# Data on crystals with the Heusler structure: net spin moment per atom and density of states near the Fermi level

This table gives net spin moment per atom and density of states near the Fermi level for 9 crystals with the Heusler structure. They were computed in FLEUR at the WC level. Before these calculations, all structures had been relaxed with PBEsol. No calculation is needed for the mean atomic mass, which follows from the formula.

| crystal | net moment per atom (μB) | mean atomic mass (u) | DOS within 0.2 eV of the Fermi level (states/eV per atom) |
|---|---|---|---|
| CrAlFe2 | 0.0 | 48 | 1.918 |
| Co2MoSi | 0.6 | 60 | 1.724 |
| Ni2ReSn | 0.3 | 106 | 1.115 |
| MnFe2Si | 0.8 | 49 | 1.000 |
| NbMn2Al | 0.5 | 57 | 0.760 |
| ZnCo2Ge | 0.0 | 64 | 0.661 |
| MnGaCo2 | 1.0 | 61 | 0.547 |
| MnCo2Ge | 1.3 | 61 | 0.315 |
| MnCo2Si | 1.2 | 50 | 0.303 |

At 1.918 states/eV per atom, the density of states near the Fermi level of CrAlFe2 is the highest in the table. The lowest is that of MnCo2Si, at 0.303 states/eV per atom. Across the table, the net spin moment per atom tends to be smaller in crystals whose density of states near the Fermi level is higher. The tendency does not hold for Co2MoSi and ZnCo2Ge. Although the density of states near the Fermi level of Co2MoSi, 1.724 states/eV per atom, is higher than that of ZnCo2Ge, 0.661 states/eV per atom, its net spin moment per atom of 0.6 μB is larger than the 0.0 μB of ZnCo2Ge. The mean density of states near the Fermi level is 0.585 states/eV per atom for the 5 crystals that contain manganese and 1.355 states/eV per atom for the others.